Table of crystals of the CsCl type with formation energy, lattice parameter a and Fermi velocity

The table below lists the formation energy, lattice parameter a and Fermi velocity of 10 crystals of the CsCl type, all calculated with PBEsol in VASP.

| crystal | formation energy (eV/atom) | a (Å) | mean Fermi velocity (×10⁵ m/s) |
|---|---|---|---|
| LiIn | -0.3097 | 3.3492 | 12.375 |
| GaAg | 0.0417 | 3.2357 | 11.567 |
| ThSb | -0.8566 | 3.8113 | 4.073 |
| TiNb | 0.0705 | 3.2218 | 3.982 |
| NbAg | 0.5171 | 3.2618 | 3.650 |
| InSn | 0.0110 | 3.7382 | 13.341 |
| VPt | -0.2024 | 3.0776 | 3.054 |
| PdSn | -0.4020 | 3.3130 | 8.311 |
| TiSi | -0.3484 | 3.0784 | 2.569 |
| IrMo | 0.3368 | 3.1107 | 4.006 |

The lattice parameter a ranges from 3.0776 Å for VPt up to 3.8113 Å for ThSb. Looking down the columns, crystals with a higher Fermi velocity usually also show a larger lattice parameter a. LiIn and ThSb go against the trend. The Fermi velocity is higher for LiIn (12.375 ×10⁵ m/s versus 4.073 ×10⁵ m/s), but the lattice parameter a of LiIn (3.3492 Å) is smaller than that of ThSb (3.8113 Å).